### Computed densities of states near the Fermi level of selected crystals that contain antimony

We calculated the densities of states near the Fermi level of 13 crystals that contain antimony with AM05, using Elk. The results are collected in the table. Before these calculations, all structures were relaxed with PBEsol. Unlike the other columns, the mean atomic mass is taken from the formula, not from the calculations.

```
crystal  structure  mean atomic mass (u)  DOS within 0.2 eV of the Fermi level (states/eV per atom)
SnSb     rock salt                 120.2                                                      0.432
Ru3Sb         Pmmn                 106.2                                                      0.984
Ni3Sb         Pmmn                  74.5                                                      0.722
AlSb     rock salt                  74.4                                                      0.558
CuSiSb2     P4/mmm                  83.8                                                      0.498
AlGaSbN       P3m1                  58.1                                                      0.271
YSb      rock salt                 105.3                                                      0.149
Ag3Sb         Pmmn                 111.3                                                      0.229
InSb     rock salt                 118.3                                                      0.625
AlBSbAs       P3m1                  58.6                                                      0.236
Cu3Sb         Pmmn                  78.1                                                      0.281
ScSb     rock salt                  83.4                                                      0.186
Sn3Sb         Pmmm                 119.5                                                      0.542
```

We see no clear connection between the density of states near the Fermi level and the mean atomic mass of these crystals.